# Computed band gap and effective electron mass for crystals that contain bismuth

This brief covers 9 crystals that contain bismuth. Their band gap and effective electron mass, as listed in the table, were calculated with r2SCAN+rVV10 in VASP 6.6.1. The structures used here are those obtained from an earlier relaxation with PBE+D3(BJ). The values of mean atomic mass derive from the composition, not from the calculations.

```json
[
  {"crystal": "Bi3Sb4AsTe6Se6 (Pm)", "band gap (eV)": 0.306, "electron mass (mₑ)": 0.230, "mean atomic mass (u)": 121.42},
  {"crystal": "BiI (C2/m)", "band gap (eV)": 0.827, "electron mass (mₑ)": 0.174, "mean atomic mass (u)": 167.94},
  {"crystal": "InBi2SbS6 (R3m)", "band gap (eV)": 0.837, "electron mass (mₑ)": 0.244, "mean atomic mass (u)": 84.69},
  {"crystal": "LaBiO3 (Pmm2)", "band gap (eV)": 1.419, "electron mass (mₑ)": 0.375, "mean atomic mass (u)": 79.18},
  {"crystal": "BiSbS2I2 (Pmn2_1)", "band gap (eV)": 1.824, "electron mass (mₑ)": 0.353, "mean atomic mass (u)": 108.11},
  {"crystal": "BiSCl (Pnma)", "band gap (eV)": 2.065, "electron mass (mₑ)": 0.732, "mean atomic mass (u)": 92.16},
  {"crystal": "BiSbI6 (R3)", "band gap (eV)": 2.379, "electron mass (mₑ)": 0.525, "mean atomic mass (u)": 136.52},
  {"crystal": "Bi2I3Br3 (Cm)", "band gap (eV)": 2.595, "electron mass (mₑ)": 0.466, "mean atomic mass (u)": 129.80},
  {"crystal": "BiSbBr6 (R3)", "band gap (eV)": 2.635, "electron mass (mₑ)": 0.673, "mean atomic mass (u)": 101.27}
]
```

In terms of effective electron mass, BiSCl (0.732 mₑ) and BiI (0.174 mₑ) mark the two ends of the range. In general, the band gap is larger where the effective electron mass is larger, although the trend is not strict. BiSCl and Bi2I3Br3 run against this tendency. The effective electron mass of BiSCl is larger (0.732 mₑ against 0.466 mₑ), yet its band gap is smaller (2.065 eV against 2.595 eV).